Work function and density of states near the Fermi level for a set of films that contain silicon

For 12 films that contain silicon, work function and density of states near the Fermi level were calculated with VASP at the PBEsol level, and the results are collected below.

| crystal | crystal structure | film | work function (eV) | DOS within 0.2 eV of the Fermi level (states/eV per atom) |
|---|---|---|---|---|
| Y4Ni3Si(001) | – | 11 Å, Si at the surface | 3.4 | 0.84 |
| AlPd4Si3(001) | – | 12 Å, Al at the surface | 4.1 | 0.28 |
| Si2GeC(11-20) | P3m1 | 8.7 Å | 4.9 | 0.23 |
| TaSi2(0001) | P6_422 | 10.9 Å | 4.3 | 0.72 |
| NbWSi2Ge2(010) | Cm | 6.6 Å | 4.6 | 0.55 |
| Co3Ni5Ir2Si20(11-20) | – | 9 Å, Ir at the surface | 5.0 | 0.34 |
| NbInSi2(11-20) | R3m | 6.9 Å | 4.6 | 0.50 |
| ZrSi(110) | Cmcm | 14.0 Å | 2.8 | 0.63 |
| NaCa2MgSi2(010) | – | 9 Å, Na at the surface | 2.9 | 0.62 |
| Rh2SiGe(010) | Pmc2_1 | 19.3 Å | 4.6 | 0.35 |
| NiPdSi2(100) | P2_1 | 13.4 Å | 4.9 | 0.39 |
| Si7C(11-20) | R3m | 9.1 Å | 4.9 | 0.26 |

Crystals with a higher density of states near the Fermi level mostly have a smaller work function, though not in every case. For NbWSi2Ge2(010) and AlPd4Si3(001), things go the other way: NbWSi2Ge2(010) leads in density of states near the Fermi level with 0.55 states/eV per atom against 0.28 states/eV per atom, but its work function is larger, at 4.6 eV compared with 4.1 eV. The highest density of states near the Fermi level in the table belongs to Y4Ni3Si(001), at 0.84 states/eV per atom, and the lowest to Si2GeC(11-20), at 0.23 states/eV per atom.